### Crystals of space group Imm2: Debye temperature, maximum zone-centre phonon frequency without LO shift, longitudinal speed of sound and Poisson's ratio

Let's look at 16 crystals of space group Imm2. We use UPET with PET-OMat-S to calculate their Debye temperature, maximum zone-centre phonon frequency without LO shift, longitudinal speed of sound and Poisson's ratio, and the table sums them up.

```
crystal     elastic Debye temperature (K)  max. phonon at Γ, no LO shift (cm⁻¹)  longitudinal speed of sound (km/s)  Poisson's ratio
NiPdIrSi6                          258.02                                 383.5                                 5.3             0.43
TiWO4                              299.21                                 893.7                                 5.8             0.40
Au2GeTe3                           135.54                                 186.6                                 2.9             0.38
MgCdHg3S5                          195.18                                 328.6                                 3.6             0.35
CdHg2S3                            185.20                                 267.8                                 3.4             0.35
Cd5TeSe3S                          183.54                                 240.0                                 3.5             0.34
HfTiNbN3                           551.20                                 589.1                                 6.8             0.30
ZrHfNbN3                           518.99                                 531.5                                 6.6             0.30
AlIn4Sb4As                         206.12                                 297.5                                 3.6             0.28
Ga2InSbP2                          283.33                                 336.9                                 4.5             0.27
GaIn4P5                            308.46                                 337.9                                 4.8             0.27
Al2NiCu                            510.32                                 378.8                                 6.2             0.24
Si9Sn                              509.80                                 493.5                                 7.2             0.23
Si2Ge3Sn                           343.77                                 383.6                                 5.1             0.22
Si9C                               655.76                                 714.1                                 8.7             0.22
Eu2MnCrSb4                         217.06                                 192.2                                 2.9             0.06
```

When the maximum zone-centre phonon frequency without LO shift goes up, the longitudinal speed of sound mostly goes up with it. Take TiWO4 and Si9Sn. The maximum zone-centre phonon frequency without LO shift of TiWO4 is higher, 893.7 cm⁻¹ against 493.5 cm⁻¹, but its longitudinal speed of sound, 5.8 km/s, is lower than that of Si9Sn, 7.2 km/s. Another pair that doesn't fit is Si2Ge3Sn and Al2NiCu. If you put their numbers side by side, the maximum zone-centre phonon frequency without LO shift is 383.6 cm⁻¹ for Si2Ge3Sn and 378.8 cm⁻¹ for Al2NiCu, so Si2Ge3Sn has the higher maximum zone-centre phonon frequency without LO shift. The longitudinal speed of sound, though, is 5.1 km/s for Si2Ge3Sn and 6.2 km/s for Al2NiCu, which makes it lower for Si2Ge3Sn. If we scan the maximum zone-centre phonon frequency without LO shift column, TiWO4 comes out on top and Au2GeTe3 ends up at the bottom.